### Values of minimum direct gaps calculated for crystals that contain tellurium

The minimum direct gaps reported here for 9 crystals that contain tellurium are calculated values. They were obtained with GPAW, using HSE06@PBE. The structures used here were obtained from a previous relaxation with r2SCAN+D3(BJ). The mean atomic mass is not a calculated quantity. It follows directly from the chemical formula. It should be kept in mind that these calculations give no indication of whether all of the crystals can be prepared. Some of them exist only on paper.

\begin{tabular}{lrrr}
\hline
crystal & structure & mean atomic mass (u) & minimum direct gap (eV) \\
\hline
Sb4Te5Se & Cm & 120 & 0.34 \\
Bi5AsTe5Se4 & P3m1 & 138 & 0.40 \\
BiSb3Te5Se & Cm & 129 & 0.43 \\
InTe & P-6m2 & 121 & 0.87 \\
Ga2In4TeSe5 & Cm & 93 & 0.89 \\
TeI2 & rutile & 127 & 1.48 \\
TeBr2 & rutile & 96 & 1.55 \\
Al2TeSe & P6\_3mc & 65 & 2.02 \\
AlTe & C2/m & 77 & 2.28 \\
\hline
\end{tabular}

Where the minimum direct gap is larger, the mean atomic mass is mostly lower. An exception to this trend is BiSb3Te5Se: its minimum direct gap is larger than that of Sb4Te5Se (0.43 eV vs 0.34 eV), yet its mean atomic mass is higher (129 u vs 120 u). The largest minimum direct gap in the table is found for AlTe, at 2.28 eV, and the smallest for Sb4Te5Se, at 0.34 eV.